I calculated the band gaps of 20 crystals that contain lithium with r2SCAN, using the unnamed code, and collected the results in the following table. The crystal structures used here had been relaxed beforehand with PBE. The mean atomic mass in the table was not a result of the calculations but followed directly from the formula of each crystal.

| crystal | structure | band gap (eV) | mean atomic mass (u) |
|---|---|---|---|
| Li2Pd2PtSN8 | C2/m | 0.00 | 40 |
| LiCuB2C2 | P-3m1 | 0.99 | 19 |
| Li4CuAgSb2 | R3m | 0.72 | 55 |
| Li7SbO6 | R3 | 4.15 | 19 |
| LiGaAsCl | I2_12_12_1 | 1.46 | 47 |
| LiAuO | Fddd | 0.94 | 73 |
| Li2MnCoP2 | P-4m2 | 0.00 | 32 |
| LiInO | P-42m | 0.00 | 46 |
| Li2GeSe3 | Cc | 1.94 | 54 |
| Li2MgMn3O8 | R-3m | 2.06 | 24 |
| Li4Ge2Se5S | P1 | 2.01 | 50 |
| LiZnC12 | P6/mmm | 0.00 | 15 |
| CsLiCdF4 | P4/mmm | 3.77 | 47 |
| Li4Mg2ZnCdAg8 | P2/m | 0.00 | 70 |
| LiZrNbCu | Pmm2 | 0.00 | 64 |
| CsCaLiF4 | P4/mmm | 5.13 | 37 |
| SrLi2Nb2O7 | I4/mmm | 2.00 | 33 |
| Li2TiCoO4 | C2/m | 0.68 | 23 |
| Li2Pd3SN8 | R-3m | 0.00 | 34 |
| Li6WSiTe8 | P-42m | 0.00 | 80 |

Within this set of crystals, mean atomic mass and band gap showed no clear connection.

These calculations did not show whether all of these crystals can actually be made, and some of them exist only on paper.